Band gaps of crystals that contain magnesium

For 14 crystals that contain magnesium, we calculated the band gaps. The calculations used r2SCAN and were carried out in GPAW. Unlike the other columns, the mean atomic mass is not a calculated value. It is read off the formula. Not all of these crystals are known to be makeable. Calculations of this kind cannot settle that, and some exist only on paper.

| crystal | mean atomic mass (u) | band gap (eV) |
|---|---|---|
| MgTiO3 (Pnma) | 24.03 | 2.881 |
| Mg6ZnCdO8 (P2/m) | 28.23 | 3.451 |
| MgZnO2 (P4mm) | 30.42 | 2.595 |
| MgGe3O7 (C2) | 32.20 | 3.571 |
| YMg2NbO6 (Cc) | 32.64 | 3.882 |
| Mg2GeSnO6 (R3) | 33.59 | 3.345 |
| MgCdSi4Sn2O12 (C2) | 33.92 | 3.738 |
| MgZn3O4 (Cc) | 35.56 | 1.846 |
| Li2MgIn (Heusler) | 38.25 | 0.000 |
| Mg3Zn5S8 (Pm) | 41.02 | 2.981 |
| MgZr (R-3m) | 57.76 | 0.000 |
| MgGeSbAs (I2_12_12_1) | 73.40 | 0.719 |
| MgZn4CdTe6 (Cm) | 96.99 | 1.626 |
| BaMg2Pb (P4/mmm) | 98.28 | 0.000 |

The mean atomic mass of MgZn4CdTe6 is 96.99 u, and that of BaMg2Pb is 98.28 u. These are nearly the same. The band gap, 1.626 eV against 0.000 eV, is clearly not. There is a clear tendency here. The band gap is usually smaller when the mean atomic mass is higher.

MgCdSi4Sn2O12 and MgTiO3 go against this tendency. MgCdSi4Sn2O12 has the higher mean atomic mass, 33.92 u against 24.03 u. Yet its band gap is larger, 3.738 eV against 2.881 eV. YMg2NbO6 and Mg6ZnCdO8 also go against the trend. YMg2NbO6 has the higher mean atomic mass, at 32.64 u against 28.23 u. Yet its band gap of 3.882 eV is larger than the 3.451 eV of Mg6ZnCdO8. Crystals that contain oxygen number 8 here. They have a mean band gap of 3.164 eV, while the others have one of 0.888 eV.